Calculated density of states near the Fermi level and substitution energy for platinum-doped crystals that contain copper

This memo covers 6 platinum-doped crystals that contain copper. For each one the table gives density of states near the Fermi level and substitution energy, as calculated with PBEsol in Quantum ESPRESSO.

| crystal | crystal structure | defect | DOS within 0.4 eV of the Fermi level (states/eV per atom) | substitution energy (eV) |
|---|---|---|---|---|
| CuRh2Se4 | spinel | Pt-doped, cell of 28 atoms | 0.414 | 0.15 |
| Cu3Ag3Au2 | P4mm | Pt-doped, cell of 32 atoms | 0.266 | -0.19 |
| Al4Ni3Cu | P4/mmm | Pt-doped, cell of 32 atoms | 0.320 | -0.64 |
| In4CuAg | I422 | Pt-doped, cell of 24 atoms | 0.371 | -1.28 |
| Hf2Cu | I4/mmm | Pt-doped, −0.8% biaxial strain in the (001) plane, cell of 27 atoms | 0.558 | -1.86 |
| Al3Cu2 | P-3m1 | Pt-doped, cell of 30 atoms | 0.262 | -2.18 |

There is no obvious pattern connecting density of states near the Fermi level with substitution energy in the table.

The defects are neutral, and their energies are for atoms exchanged with the pure elements.